Listed below are 16 crystals that contain sulfur together with their volume per atom, formation energy and transverse speed of sound, as obtained from calculations with rVV10 in the unnamed plane-wave code.

| crystal | volume per atom (Å³) | formation energy (eV/atom) | transverse speed of sound (km/s) |
|---|---|---|---|
| Sb4Te4SeS (P2/m) | 31.58 | -0.1999 | 1.88 |
| As4Te4SeS (P2/m) | 27.38 | -0.0644 | 2.00 |
| Hg3BiSbS2Cl8 (Cm) | 27.23 | -0.8505 | 1.41 |
| Hg3Sb2S2Cl8 (C2/m) | 27.09 | -0.8137 | 1.44 |
| PbAs2Te2S2 (R-3m) | 26.99 | -0.2475 | 1.98 |
| ZnPbS2 (P6_3mc) | 24.83 | -0.6814 | 1.69 |
| Ge2SeS (Pm) | 23.41 | -0.3435 | 2.21 |
| Ge4SeS3 (R3m) | 22.70 | -0.3726 | 2.29 |
| PdSeS (P2_1/c) | 21.29 | -0.3007 | 1.89 |
| GeS (rock salt) | 20.89 | -0.3877 | 3.32 |
| Zn2HgS3 (P1) | 20.55 | -0.5342 | 1.98 |
| NiSbS3 (C2/m) | 20.23 | -0.2249 | 1.72 |
| PdS2 (Pbca) | 19.78 | -0.3861 | 2.21 |
| Zn5HgS6 (P1) | 19.47 | -0.6357 | 2.45 |
| Ag2C2SN2O (Pm) | 17.40 | -0.0430 | 0.99 |
| Cu2C2SN2O (Pm) | 16.09 | -0.1038 | 1.34 |

- The transverse speed of sound ranges from 0.99 km/s for Ag2C2SN2O to 3.32 km/s for GeS.
- Comparing the columns for transverse speed of sound and formation energy reveals no consistent trend.
- The crystals As4Te4SeS and Zn2HgS3 have nearly the same transverse speed of sound (2.00 km/s and 1.98 km/s) but clearly different values of formation energy (-0.0644 eV/atom and -0.5342 eV/atom).